This table holds Young's modulus, band gap, elastic constant C33 and lattice parameter a for 12 crystals of space group I-4m2 that contain tellurium. The values come from PBEsol calculations in VASP 6.6.1.

| crystal | Young's modulus (GPa) | band gap (eV) | C33 (GPa) | a (Å) |
|---|---|---|---|---|
| KLiHgTe2 | 22 | 0.5 | 38.2 | 4.4943 |
| Mg3Hg2Te5 | 34 | 0.7 | 46.2 | 4.5968 |
| MgCd2Te2S | 37 | 1.1 | 54.9 | 4.4308 |
| Mg3TeSe2 | 37 | 2.0 | 51.2 | 4.3301 |
| CdHg4Te5 | 38 | 0.0 | 50.2 | 4.6239 |
| Mg5TeSe4 | 38 | 1.8 | 53.9 | 4.2790 |
| Cd5Te4Se | 39 | 0.5 | 53.4 | 4.5441 |
| MgZn2Te2Se | 50 | 1.4 | 68.0 | 4.2588 |
| Zn2HgTe3 | 52 | 0.4 | 64.1 | 4.3895 |
| BeCd2Te2Se | 53 | 0.9 | 74.0 | 4.2416 |
| Zn2HgTe2Se | 54 | 0.2 | 66.8 | 4.3014 |
| Be4CdTe5 | 79 | 1.6 | 91.2 | 4.0598 |

The highest elastic constant C33 belongs to Be4CdTe5, the lowest to KLiHgTe2. Where the Young's modulus is higher, the elastic constant C33 is mostly higher as well. Compare CdHg4Te5 and MgCd2Te2S: the Young's modulus is 38 GPa against 37 GPa, the elastic constant C33 50.2 GPa against 54.9 GPa, so CdHg4Te5 combines a higher Young's modulus with an elastic constant C33 that is lower.